### Crystals of space group Cmmm: longitudinal speed of sound, Debye temperature, volume per atom and Poisson's ratio

We consider here 10 crystals of space group Cmmm, whose longitudinal speed of sound, Debye temperature, volume per atom and Poisson's ratio were computed with PET-MAD-S 1.6 in UPET 0.3.1 and are listed in the table that follows.

| crystal | longitudinal speed of sound (km/s) | elastic Debye temperature (K) | volume per atom (Å³) | Poisson's ratio |
|---|---|---|---|---|
| TiMo3 | 5.545 | 391.27 | 15.85 | 0.302 |
| ZrHf2NbN4 | 5.914 | 470.23 | 11.56 | 0.293 |
| WMoS2O2 | 6.828 | 496.17 | 14.42 | 0.303 |
| InWO4 | 6.408 | 469.10 | 11.91 | 0.333 |
| RbKSr2Cl6 | 3.821 | 207.84 | 33.68 | 0.307 |
| TiSeO4 | 7.285 | 573.20 | 10.93 | 0.310 |
| Ti2Nb2CN3 | 8.306 | 689.43 | 10.40 | 0.288 |
| TiTaMo4 | 5.328 | 382.78 | 16.19 | 0.286 |
| ZrTaSi2 | 4.761 | 282.92 | 16.98 | 0.369 |
| HfTaMo4 | 4.984 | 361.26 | 16.87 | 0.270 |

Taken as a whole, the table shows the Debye temperature decreasing as the volume per atom increases, albeit not in every case. Compare WMoS2O2 with ZrHf2NbN4. With 14.42 Å³ against 11.56 Å³, WMoS2O2 has a larger volume per atom, yet its Debye temperature of 496.17 K is higher than the 470.23 K of ZrHf2NbN4. At 33.68 Å³, the volume per atom of RbKSr2Cl6 is the largest in the table, whereas that of Ti2Nb2CN3, at 10.40 Å³, is the smallest.